# Crystals that contain cobalt and their formation energy, density and mean nearest-neighbour distance

Below are 8 crystals that contain cobalt. The columns give their formation energy, density and mean nearest-neighbour distance. These values come from r2SCAN+rVV10 calculations in the unnamed code.

| crystal | structure | formation energy (eV/atom) | density (g/cm³) | mean nearest-neighbour distance (Å) |
|---|---|---|---|---|
| Co2As2O7 | C2/m | -1.310 | 4.87 | 1.76 |
| Na2GaCoO4 | C2/m | -1.860 | 5.14 | 2.04 |
| Co2Ru3Si10 | I4/mmm | -0.326 | 5.63 | 2.35 |
| CaCo2O4 | Cmcm | -1.861 | 5.63 | 1.95 |
| Co2PtRuSi8 | Pmmm | -0.404 | 6.42 | 2.32 |
| Co6MoSi6 | P6/mmm | -0.377 | 7.01 | 2.34 |
| Co3Mo3Si2GeSn | Pm | -0.022 | 8.20 | 2.33 |
| Co7Ni2 | P-31m | -0.010 | 9.25 | 2.45 |

The mean nearest-neighbour distance mostly grows with the formation energy. A few crystals may break this pattern. Co2As2O7 and Na2GaCoO4 go against this tendency. Co2As2O7 has the higher formation energy, -1.310 eV/atom against -1.860 eV/atom. Yet its mean nearest-neighbour distance is smaller, 1.76 Å against 2.04 Å.